The table lists the gap between filled and empty levels and maximum atomic spin moment of 7 point defects in crystals that contain copper, calculated with WC in SIESTA. All structures were relaxed with r2SCAN before these calculations.

```
crystal	crystal structure	defect	gap between filled and empty levels (eV)	max. spin moment of an atom (μB)
ZnCu2SiS4	Pmn2_1	Sb-doped, cell of 32 atoms	0.02	0.173
MgCu2SiS4	Pmn2_1	Sb-doped, cell of 32 atoms	0.05	0.183
Cu2SiS3	Cmc2_1	Cl-doped, cell of 36 atoms	0.14	0.294
LaCuO2	R-3m	12.5% Cd	0.12	0.351
AlCuO2	P6_3/mmc	P-doped, cell of 32 atoms	0.00	0.419
CrCuS2	R3m	S interstitial, cell of 29 atoms	0.40	2.866
CoCu2SnS4	I-42m	Cr-doped, cell of 32 atoms	0.00	3.487
```

The gap between filled and empty levels varies without clear dependence on the maximum atomic spin moment in this table.